**Basal-plane product of resistivity and mean free path, density and maximum zone-centre phonon frequency without LO shift for a set of crystals of three elements**

The following table contains calculated values of the basal-plane product of resistivity and mean free path, density and maximum zone-centre phonon frequency without LO shift for 14 crystals of three elements. The calculations were carried out in the unnamed code with PBEsol.

```
crystal   structure  basal-plane product of resistivity and mean free path (×10⁻¹⁶ Ω m²)  density (g/cm³)  max. phonon at Γ, no LO shift (cm⁻¹)
SrMg2Si2      P-3m1                                                                11.65            2.520                                   283
LaAl2Ga2      P-3m1                                                                15.30            4.945                                   279
Ti2AlCu      I4/mmm                                                                 6.08            5.268                                   375
NbSiC        P4/nmm                                                                 8.40            6.275                                   736
ZrTiGe       P4/nmm                                                                14.28            6.539                                   265
Al2CuRu      P4/mmm                                                                11.95            6.954                                   413
Ti2CuAg        P3m1                                                                18.38            7.143                                   282
TiAl2W       P4/mmm                                                                11.12            7.709                                   314
LaMo2B2      I4/mmm                                                                14.71            7.726                                   486
TiNb2Ru3      P-3m1                                                                 8.09            9.877                                   217
TiTaNb2        P4mm                                                                 4.53            9.979                                   232
HfNbC2       P4/mmm                                                                10.59           10.602                                   627
Hf2AlCu      P4/mmm                                                                 9.95           10.834                                   291
ZrTaN2        P-6m2                                                                18.65           11.303                                   663
```

No consistent connection is found between the basal-plane product of resistivity and mean free path and the maximum zone-centre phonon frequency without LO shift of the crystals listed. Of the crystals listed, ZrTaN2 has the largest basal-plane product of resistivity and mean free path, at 18.65 ×10⁻¹⁶ Ω m², and TiTaNb2 the smallest, at 4.53 ×10⁻¹⁶ Ω m².